Crystals of space group Pm, mean nearest-neighbour distance and Poisson's ratio

The 9 crystals of space group Pm in the table are listed with their mean nearest-neighbour distance and Poisson's ratio. These were obtained from calculations with SevenNet-l3i5 in SevenNet.

\begin{tabular}{lrr}
\hline
crystal & mean nearest-neighbour distance (Å) & Poisson's ratio \\
\hline
ZrHfGe2O8 & 1.8523 & 0.3529 \\
WSiC2 & 1.9133 & 0.4017 \\
Si8Ge3C5 & 1.9250 & 0.3190 \\
Cr3FeCoMoB4 & 2.0374 & 0.3089 \\
Ni6Ir2Si7Ge & 2.3310 & 0.3708 \\
Ni3RuSi3Ge & 2.3409 & 0.3679 \\
TiV3Co2Pd2Si4 & 2.3741 & 0.3475 \\
TiNiMo2Ge8 & 2.5760 & 0.3764 \\
Zr4PdPt3Si4 & 2.5896 & 0.3478 \\
\hline
\end{tabular}

No clear connection between the mean nearest-neighbour distance and the Poisson's ratio can be seen here. With mean nearest-neighbour distance values of 1.9133 Å and 1.9250 Å, WSiC2 and Si8Ge3C5 are nearly alike in this respect, yet their Poisson's ratio is 0.4017 and 0.3190, respectively.